Computed formation energy, density and volume per atom for crystals of space group P3m1

All values of formation energy, density and volume per atom in the table refer to 11 crystals of space group P3m1 and were computed with UPET 0.3.1 at the PET-MAD-S 1.6 level.

\begin{tabular}{lrrr}
\hline
crystal & formation energy (eV/atom) & density (g/cm³) & volume per atom (Å³) \\
\hline
Ti2TaSi3C6 & -0.26 & 5.1 & 11.85 \\
Ga5InN6 & -0.54 & 6.3 & 12.05 \\
WMoC2 & 0.41 & 10.0 & 12.65 \\
Y3Al3Ga2N8 & -1.23 & 4.6 & 13.41 \\
Al3AsN2 & -0.90 & 3.7 & 13.63 \\
TaAl2W & 0.07 & 10.7 & 16.30 \\
Al3As2P & -0.65 & 3.3 & 22.10 \\
ZnHgS2 & -0.59 & 6.0 & 22.66 \\
SiGe11 & 0.02 & 5.0 & 22.72 \\
Hg2PbSeS2 & -0.30 & 6.9 & 30.30 \\
In3Sb2P & -0.23 & 5.4 & 31.73 \\
\hline
\end{tabular}

A higher density is mostly found in crystals whose formation energy is also higher. Not all pairs follow the trend. For SiGe11, the formation energy is higher than for Ga5InN6 (0.02 eV/atom against −0.54 eV/atom), while the density of SiGe11 (5.0 g/cm³) is lower than that of Ga5InN6 (6.3 g/cm³). A further exception concerns Ti2TaSi3C6 and ZnHgS2: although Ti2TaSi3C6 has the higher formation energy (−0.26 eV/atom against −0.59 eV/atom), its density of 5.1 g/cm³ is lower than the 6.0 g/cm³ found for ZnHgS2.

The present calculations say nothing about whether all of these crystals can be made, and some have so far been described only on paper.